Here we compare 12 films that contain silver. For each one the table gives the mean nearest-neighbour distance and surface energy. The values come from PET-MAD-S 1.6+D3(BJ) calculations in UPET.

```
crystal          crystal structure    film  mean nearest-neighbour distance (Å)  surface energy (J/m²)
CaAgP(10-10)                 P-62m  18.0 Å                               2.7113                   1.35
Ag2O(111)                    Pn-3m  10.9 Å                               2.0516                   0.83
AgGaS2(110)                  I-42d   4.1 Å                               2.2625                   0.54
InAgS2(010)                 Pna2_1  16.3 Å                               2.4627                   0.53
Ag3BrCl2(100)                 Immm   8.0 Å                               2.6551                   0.50
InAgSe2(110)                 I-42d   6.6 Å                               2.5540                   0.47
AlAgTe2(110)                 I-42d   8.8 Å                               2.6192                   0.46
GaAgSe2(110)                 I-42d   4.3 Å                               2.3893                   0.44
Ag2GeS3(010)                Cmc2_1   3.5 Å                               2.2484                   0.38
AgCl(001)                rock salt  10.9 Å                               2.7058                   0.36
Ag2IBr(11-20)                  R3m   4.5 Å                               2.6651                   0.20
CuAgBrCl(11-20)               P3m1   7.9 Å                               2.3747                   0.19
```

Ag2O(111) shows the smallest mean nearest-neighbour distance, 2.0516 Å. CaAgP(10-10) shows the largest, 2.7113 Å. In this table the surface energy and the mean nearest-neighbour distance show no clear relation.